## Lattice parameter a and shear modulus for a set of crystals of space group R32 that contain sulfur

The table below lists the lattice parameter a and shear modulus of 7 crystals of space group R32 that contain sulfur, all calculated with MACE-MPA-0 in MACE 0.3.16.

```
crystal,a (Å),shear modulus (GPa)
ZrHf2S3,5.8954,96
Zr2HfS3,5.9191,96
AlGaS3,6.1541,34
AlInS3,6.3775,30
LuYS3,6.7896,27
GaInS3,6.4407,21
SrGeS3,6.9623,7
```

For the lattice parameter a, the extremes are SrGeS3 (6.9623 Å) and ZrHf2S3 (5.8954 Å), the former being the largest and the latter the smallest. As a general trend, a crystal with a higher shear modulus tends to have a smaller lattice parameter a. One case running against this is LuYS3, whose shear modulus (27 GPa) exceeds that of GaInS3 (21 GPa) while its lattice parameter a (6.7896 Å) is larger than that of GaInS3 (6.4407 Å).